Here are 12 point defects in crystals that contain sulfur with their distance to the site's neighbours, change in volume per atom and density of states near the Fermi level. None of these numbers were measured. They come from rev-vdW-DF2 calculations run in VASP 6.6.1.

| crystal | crystal structure | defect | mean distance to neighbours (Å) | change in volume (%) | DOS within 0.4 eV of the Fermi level (states/eV per atom) |
|---|---|---|---|---|---|
| Mo3SnS8 | P-6m2 | 16.7% Re | 2.402 | 0.2 | 0.198 |
| TaReMo2S8 | Pmm2 | Cl-doped, cell of 24 atoms | 2.496 | 0.7 | 0.364 |
| ReMo3S8 | Pmm2 | 12.5% As | 2.570 | 1.5 | 0.020 |
| TiWMoS6 | P3m1 | 16.7% As | 2.602 | -0.6 | 0.504 |
| Hf3Te3Se2S | P3m1 | 8.33% Cl | 2.644 | -0.6 | 0.273 |
| TaWS4 | P-6m2 | As-doped, cell of 24 atoms | 2.646 | 0.7 | 0.367 |
| NbS2 | R3m | 14.3% Sb | 2.660 | 3.4 | 0.448 |
| HfTiSe2S2 | P2/m | In-doped, cell of 24 atoms | 2.686 | 2.0 | 0.254 |
| Pt2Se3S | Pm | 12.5% Sb | 2.697 | 3.5 | 0.308 |
| Pt4Se7S | Pm | In-doped, cell of 24 atoms | 2.706 | 3.1 | 0.243 |
| W4Te5S3 | Pm | 12.5% Ta | 2.747 | 0.4 | 0.344 |
| NbMo3Se4S4 | Pm | 25% Sb | 2.916 | 3.3 | 0.274 |

The distance to the site's neighbours and the density of states near the Fermi level vary here without a clear connection.